We now look at 12 crystals of three elements. Their volume per atom and density, as given below, come from PBE calculations carried out in the unnamed code. The mean atomic mass follows from the formula and does not depend on the calculations.

| crystal | structure | volume per atom (Å³) | mean atomic mass (u) | density (g/cm³) |
|---|---|---|---|---|
| Mn2WB4 | Immm | 8.5 | 48.1 | 9.36 |
| Ta2CN | P3m1 | 13.6 | 97.0 | 11.81 |
| Mg4SiGe | P4/mmm | 21.8 | 33.0 | 2.52 |
| TaAlB4 | Pmmm | 8.9 | 41.9 | 7.85 |
| Mg3CdO4 | Pm | 13.3 | 31.2 | 3.90 |
| ScAlN2 | Pmc2_1 | 12.4 | 25.0 | 3.36 |
| LaPd2As2 | P4/mmm | 20.2 | 100.3 | 8.26 |
| Ga3InP4 | P-43m | 22.2 | 56.0 | 4.19 |
| NiMoP2 | P6_3/mmc | 13.6 | 54.1 | 6.63 |
| CrAsO4 | I-4 | 17.5 | 31.8 | 3.02 |
| TiVSi2 | Pmmm | 13.8 | 38.7 | 4.66 |
| HfSi3O8 | P2/m | 9.2 | 32.6 | 5.89 |

There is a general tendency for the density to be higher in crystals whose mean atomic mass is higher. Not every pair follows this. Although Mg4SiGe has a higher mean atomic mass than Mg3CdO4 (33.0 u against 31.2 u), its density is lower (2.52 g/cm³ against 3.90 g/cm³). The atoms of Mg4SiGe are heavier than those of Mg3CdO4, yet Mg4SiGe is the less dense crystal. This is because its volume per atom, 21.8 Å³, exceeds that of Mg3CdO4, 13.3 Å³, by enough to outweigh the heavier atoms. Among these crystals, Ta2CN has the highest density, at 11.81 g/cm³, and Mg4SiGe the lowest density, at 2.52 g/cm³.